# Calculated distance to the site's neighbours and density of states near the Fermi level of point defects in crystals that contain rhodium

The table below lists the distance to the site's neighbours and density of states near the Fermi level of 18 point defects in crystals that contain rhodium, as calculated with r2SCAN in VASP 6.6.1.

```
crystal     crystal structure                      defect  mean distance to neighbours (Å)  DOS within 0.4 eV of the Fermi level (states/eV per atom)
Rh3Pb2S2                 R-3m   N-doped, cell of 28 atoms                             2.01                                                      0.458
LaRh3B                  Pm-3m                    12.5% Al                             2.32                                                      0.588
LaRhAs                 I4_1md                      10% Si                             2.32                                                      0.548
Rh2Bi            antifluorite  Ge-doped, cell of 24 atoms                             2.50                                                      0.536
Co7Rh3                   P3m1                    14.3% Fe                             2.54                                                      0.961
Al4RhIr                P4/mmm  Ru-doped, cell of 24 atoms                             2.59                                                      0.296
AlRh                CsCl type  Pt-doped, cell of 32 atoms                             2.61                                                      0.361
Al4RhRu3                Im-3m  Cu-doped, cell of 32 atoms                             2.61                                                      0.601
LiAl2Rh               Heusler  Cd-doped, cell of 32 atoms                             2.66                                                      0.357
Rh                        fcc  Zn-doped, cell of 27 atoms                             2.69                                                      1.361
RhRu9                   P-6m2                    2.78% Pd                             2.69                                                      0.880
Pt5Rh3                 I4/mmm                      20% Zn                             2.73                                                      1.038
NbRh3              Cu3Au type                    8.33% Pd                             2.75                                                      0.607
TiRh2W                 P4/mmm                    12.5% Mo                             2.76                                                      0.812
Al3NiPtRh                P4mm  Ge-doped, cell of 24 atoms                             2.80                                                      0.389
Ca3Rh4Sn13              Pm-3n  Al-doped, cell of 40 atoms                             3.29                                                      0.364
LaIn5Rh                P4/mmm  Cd-doped, cell of 28 atoms                             3.31                                                      0.332
BaRh2             cubic Laves  Rb-doped, cell of 24 atoms                             3.33                                                      1.275
```

The distances to the site's neighbours range from 2.01 Å for N-doped Rh3Pb2S2 to 3.33 Å for Rb-doped BaRh2. When the density of states near the Fermi level is compared with the distance to the site's neighbours across the table, no systematic trend emerges. The distance to the site's neighbours hardly distinguishes Pt5Rh3 with 20% Zn from NbRh3 with 8.33% Pd, at 2.73 Å and 2.75 Å, whereas their densities of states near the Fermi level differ markedly, 1.038 states/eV per atom against 0.607 states/eV per atom.